## Gallium-doped crystals: change in volume per atom and distance to the site's neighbours

Here are 20 gallium-doped crystals with their change in volume per atom and distance to the site's neighbours. The values come from PET-OMat-S calculations run in UPET 0.3.1.

| crystal | crystal structure | defect | change in volume (%) | mean distance to neighbours (Å) |
|---|---|---|---|---|
| Mg4InSb | R-3m | Ga-doped, cell of 24 atoms | -2.415 | 2.82 |
| AlIn7N8 | Pm | Ga-doped, cell of 32 atoms | -1.926 | 2.01 |
| Cr2CdS4 | spinel | Ga-doped, cell of 28 atoms | -1.822 | 2.37 |
| GeSn | R-3m | Ga-doped, cell of 28 atoms | -1.772 | 2.57 |
| CdSnAs2 | I-42d | Ga-doped, cell of 32 atoms | -1.746 | 2.50 |
| InCuSe2 | I-42d | Ga-doped, cell of 32 atoms | -1.411 | 2.50 |
| TiVO4 | Cmmm | Ga-doped, cell of 24 atoms | -0.735 | 2.01 |
| Zn3CdTe2Se2 | Cmm2 | Ga-doped, cell of 32 atoms | -0.648 | 2.60 |
| NaAlSi | P4/nmm | Ga-doped, +0.75% biaxial strain in the (001) plane, cell of 24 atoms | -0.007 | 2.60 |
| ZnSnO3 | R3c | Ga-doped, cell of 40 atoms | 0.133 | 1.96 |
| HfSiC2 | R3m | Ga-doped, +2.25% biaxial strain in the (0001) plane, cell of 28 atoms | 0.209 | 2.20 |
| HfNiSi | I-4m2 | Ga-doped, −0.75% biaxial strain in the (001) plane, cell of 24 atoms | 0.456 | 2.54 |
| ZnO | wurtzite | Ga-doped, cell of 36 atoms | 0.491 | 1.91 |
| Al3InO6 | R3 | Ga-doped, cell of 40 atoms | 0.723 | 2.02 |
| SiC | Amm2 | Ga-doped, +3% biaxial strain in the (001) plane, cell of 32 atoms | 0.729 | 2.11 |
| Si2GeC | R3m | Ga-doped, cell of 32 atoms | 0.772 | 2.15 |
| ZnAg2I4 | Pmn2_1 | Ga-doped, cell of 28 atoms | 1.161 | 2.79 |
| MnSe | rock salt | Ga-doped, cell of 28 atoms | 1.196 | 2.82 |
| MgZnCdTe3 | P3m1 | Ga-doped, cell of 24 atoms | 1.264 | 2.83 |
| TaSiC2 | P6_3mc | Ga-doped, cell of 32 atoms | 1.436 | 2.07 |

The distance to the site's neighbours runs from 1.91 Å for Ga-doped ZnO up to 2.83 Å for Ga-doped MgZnCdTe3. Change in volume per atom and distance to the site's neighbours don't follow each other in any obvious way here. For the 4 crystals that contain oxygen, the distance to the site's neighbours averages 1.97 Å. The others average 2.47 Å.